The table below lists the shear modulus, Debye temperature and elastic constant C11 of 6 crystals of the CsCl type that contain rhodium. I calculated all values with PBEsol in GPAW.

\begin{tabular}{lrrr}
\hline
crystal & shear modulus (GPa) & elastic Debye temperature (K) & C11 (GPa) \\
\hline
AlRh & 96.05 & 483 & 305.6 \\
MnRh & 94.89 & 436 & 290.4 \\
FeRh & 85.83 & 414 & 289.8 \\
ZnRh & 81.81 & 392 & 261.4 \\
MgRh & 61.35 & 396 & 181.8 \\
YRh & 37.29 & 266 & 165.2 \\
\hline
\end{tabular}

The order by shear modulus and the order by elastic constant C11 are identical here. The elastic constant C11 ranges from 165.2 GPa for YRh to 305.6 GPa for AlRh.